The table lists 16 point defects in crystals that contain sodium with their defect formation energy and maximum gap near the Fermi level, calculated with PBE in CP2K 2026.2.

| crystal | crystal structure | defect | defect formation energy (eV) | max. gap near the Fermi level (eV) |
|---|---|---|---|---|
| NaAg3Br2Cl2 | P4mm | Cl vacancy (next to 2 Ag and 4 Na), cell of 31 atoms | 3.392 | 0.710 |
| NaBiTeSe | R3m | Na vacancy, cell of 27 atoms | 2.561 | 1.122 |
| Na3BN2 | P2_1/c | B interstitial, cell of 25 atoms | 2.707 | 1.198 |
| Na2TaNbO6 | R-3 | Na-on-Nb antisite, cell of 40 atoms | 12.840 | 1.994 |
| Na3CaLuSe4 | P-43m | Na-on-Ca antisite, cell of 36 atoms | 1.863 | 2.206 |
| NaTiSi2O6 | C2/c | Ti vacancy, cell of 39 atoms | 3.312 | 2.258 |
| NaLiNb2O6 | R3 | Nb-on-Li antisite, cell of 40 atoms | 2.563 | 2.281 |
| K2NaCl3 | P-3m1 | H interstitial, cell of 25 atoms | 2.582 | 2.357 |
| NaHO | P2_1/m | O interstitial, cell of 25 atoms | 1.906 | 2.528 |
| Na4Li2MnCl8 | I4/mmm | Na-on-Li antisite, cell of 30 atoms | -0.123 | 2.669 |
| Na2NbSbO6 | R3 | Sb-on-Nb antisite, cell of 40 atoms | 5.031 | 2.710 |
| KNaH2S2 | Pm | K interstitial, cell of 37 atoms | 0.781 | 2.855 |
| NaLiBrCl | R3m | Br vacancy, cell of 27 atoms | 4.126 | 3.458 |
| Na3ZrF8 | Cmcm | Zr-on-Na antisite (site 2 of 2), cell of 24 atoms | -6.965 | 3.561 |
| NaLiTaNbO6 | C2 | Na interstitial, cell of 31 atoms | 0.488 | 3.634 |
| NaScO2 | R-3m | Na vacancy, cell of 27 atoms | 3.772 | 4.253 |

The highest defect formation energy belongs to the Na-on-Nb antisite in Na2TaNbO6, at 12.840 eV. The lowest belongs to the Zr-on-Na antisite in Na3ZrF8, at -6.965 eV. The defect formation energy and the maximum gap near the Fermi level vary here without a clear connection. A mean defect formation energy of 5.231 eV holds for the 4 crystals that contain niobium, against 1.659 eV for the rest.

All defects here carry no charge. Their energies assume that atoms are exchanged with the pure elements.